## Table of defect formation energy and maximum shift of a host atom for point defects in crystals that contain nitrogen

The following table summarises defect formation energy and maximum shift of a host atom for 13 point defects in crystals that contain nitrogen. The values were computed in UPET 0.3.1 at the PET-OMAD-S level.

\begin{tabular}{lrrrr}
\hline
crystal & crystal structure & defect & defect formation energy (eV) & max. shift of a host atom (Å) \\
\hline
Ta6CN2 & P312 & N vacancy (site 1 of 2), cell of 26 atoms & 3.7 & 0.014 \\
Nb2CrWN2 & P4mm & Nb-on-W antisite, cell of 24 atoms & -0.2 & 0.028 \\
YScN2 & Cm & Sc-on-Y antisite (site 3 of 3), cell of 36 atoms & -0.4 & 0.073 \\
YScGaN3 & P3m1 & Y-on-Ga antisite, cell of 24 atoms & -2.4 & 0.102 \\
YSc5N6 & P-3m1 & N vacancy (site 2 of 3), cell of 35 atoms & 3.5 & 0.121 \\
HfTaCN & R3m & H interstitial, cell of 29 atoms & 1.5 & 0.132 \\
AlInSbN & P3m1 & In-on-Sb antisite, cell of 36 atoms & 0.8 & 0.154 \\
Ti3AlN4 & P-43m & N vacancy, cell of 31 atoms & 3.8 & 0.161 \\
YGa3N4 & P-43m & Ga-on-Y antisite, cell of 32 atoms & 1.0 & 0.206 \\
Ge3Sn3N8 & Imm2 & Ge vacancy (6-fold site), cell of 27 atoms & 5.7 & 0.857 \\
Hf2InN & P6\_3/mmc & In interstitial, cell of 33 atoms & 4.7 & 0.932 \\
ZrHf3Ti2N6 & P2/m & C interstitial, cell of 25 atoms & 4.4 & 1.302 \\
ZrN & rock salt & B interstitial, cell of 33 atoms & 4.1 & 1.482 \\
\hline
\end{tabular}

The defect formation energy and the maximum shift of a host atom tend to rise together, with a higher defect formation energy usually accompanied by a larger maximum shift of a host atom. The tendency does not hold for the N vacancy in Ta6CN2 compared with the In-on-Sb antisite in AlInSbN. With defect formation energy values of 3.7 eV and 0.8 eV, their maximum shifts of a host atom are 0.014 Å and 0.154 Å, so the maximum shift of a host atom of the N vacancy in Ta6CN2 is smaller. Among the 3 crystals that contain hafnium, the maximum shift of a host atom averages 0.789 Å, against 0.320 Å among the others.

All defects are taken as neutral. Their energies refer to exchange of atoms with the pure elements.